Calculations with PET-MAD-S 1.6 in UPET 0.3.1 give the minimum optical phonon frequency and elastic constant C44 of the 12 crystals of space group R3m listed in the table below. The mean atomic mass in the table is not a result of the calculations. It follows directly from the formula.

| crystal | min. optical phonon at Γ (cm⁻¹) | C44 (GPa) | mean atomic mass (u) |
|---|---|---|---|
| InCuSe2 | 34.1 | 13.22 | 84 |
| VWPC | 211.5 | 116.11 | 69 |
| Pb5Te2Se2S | 26.7 | 36.66 | 148 |
| Zn3Cd2SeS4 | 31.3 | 19.05 | 63 |
| B4P3N | 181.7 | 154.62 | 19 |
| In4BSb2P3 | 30.3 | 23.93 | 81 |
| VWCS | 174.7 | 90.92 | 70 |
| TiSn3TeS7 | 55.4 | 26.65 | 63 |
| TiRe3Te4S4 | 83.5 | 19.56 | 104 |
| SrHfBiSb | 89.7 | 43.80 | 149 |
| Al7AsP6 | 52.0 | 40.85 | 32 |
| CuPb4Se4S4 | 24.5 | 13.85 | 103 |

As a broad tendency, the crystals with the higher minimum optical phonon frequency are also those with the higher elastic constant C44, but the tendency admits exceptions. InCuSe2 is an exception: its minimum optical phonon frequency is higher than that of Pb5Te2Se2S (34.1 cm⁻¹ against 26.7 cm⁻¹), yet its elastic constant C44 is lower, 13.22 GPa against 36.66 GPa. The comparison of TiRe3Te4S4 with Al7AsP6 likewise runs against the trend. The minimum optical phonon frequency of TiRe3Te4S4 is higher (83.5 cm⁻¹ versus 52.0 cm⁻¹), but its elastic constant C44 of 19.56 GPa is lower than the 40.85 GPa of Al7AsP6. The 4 crystals that contain selenium have a mean minimum optical phonon frequency of 29.1 cm⁻¹, the others one of 109.8 cm⁻¹. The minimum optical phonon frequency spans a range from 24.5 cm⁻¹ for CuPb4Se4S4 up to 211.5 cm⁻¹ for VWPC.